C-axis phonon-limited resistivity at 300 K, volume per atom and electron–phonon coupling constant across a set of crystals that contain aluminium

Each row of the table is one of 7 crystals that contain aluminium, and the columns give the c-axis phonon-limited resistivity at 300 K, volume per atom and electron–phonon coupling constant. These numbers were not measured but calculated, with r2SCAN in the unnamed plane-wave code.

```
crystal              c-axis phonon-limited resistivity at 300 K (μΩ cm)  volume per atom (Å³)  electron–phonon coupling λ
Ti2AlC (P6_3/mmc)                                                  32.2                  13.9                       0.162
Sc3Al3Ga2Ni (P-62m)                                                31.8                  17.0                       0.180
TiTaAlC (P-6m2)                                                    34.7                  14.1                       0.211
AlRu2Si (P4/mmm)                                                    6.3                  12.7                       0.233
Al3NiRu2 (P4/mmm)                                                  13.9                  12.8                       0.257
AlNi (CsCl type)                                                    5.5                  11.7                       0.266
LaAl4 (I4/mmm)                                                     20.2                  21.2                       0.535
```

In this table, a higher c-axis phonon-limited resistivity at 300 K mostly comes with a larger volume per atom. We should read this as a tendency, since not every pair of crystals follows it. We can see an exception when we compare Ti2AlC with LaAl4. Ti2AlC has the higher c-axis phonon-limited resistivity at 300 K (32.2 μΩ cm against 20.2 μΩ cm), and yet its volume per atom of 13.9 Å³ is smaller than the 21.2 Å³ of LaAl4. The volume per atom spans a range from 11.7 Å³ for AlNi up to 21.2 Å³ for LaAl4. These are the smallest and largest values in the table.